## Table of density and formation energy for crystals that contain titanium

For 11 crystals that contain titanium I give here the density and formation energy. The values come from my own calculations with SCAN+rVV10, run in VASP. Unlike the other columns, the mean atomic mass comes from the formula and not from any calculation.

| crystal | structure | density (g/cm³) | mean atomic mass (u) | formation energy (eV/atom) |
|---|---|---|---|---|
| TiN | NiAs type | 5.250 | 31 | -1.8185 |
| TiN | zinc blende | 4.292 | 31 | -1.7233 |
| Zr2Ti2C3N | R-3m | 5.984 | 41 | -1.2404 |
| TiPdSi | P-62m | 6.968 | 61 | -0.9099 |
| TiTa3Si8 | C222 | 7.964 | 68 | -0.4411 |
| TiTeS | Cm | 4.774 | 69 | -1.0490 |
| TiTaPb2O6 | P4/mmm | 9.655 | 74 | -2.4599 |
| Ti3Ag5 | Amm2 | 8.475 | 85 | 0.0386 |
| TiIrSi | P-62m | 10.521 | 89 | -1.1121 |
| Ti5Ir3 | P4/mmm | 11.417 | 102 | -0.9122 |
| MgTiPt2 | P4/mmm | 12.914 | 116 | -1.1530 |

On the whole, the mean atomic mass is higher where the density is higher. The mean atomic mass of Zr2Ti2C3N is lower than that of TiTeS (41 u against 69 u), even though Zr2Ti2C3N has the higher density (5.984 g/cm³ against 4.774 g/cm³). Density is mean atomic mass over volume per atom. The volume per atom of TiTeS is 24.060 Å³, that of Zr2Ti2C3N is 11.384 Å³, and this difference more than makes up for the heavier atoms of TiTeS.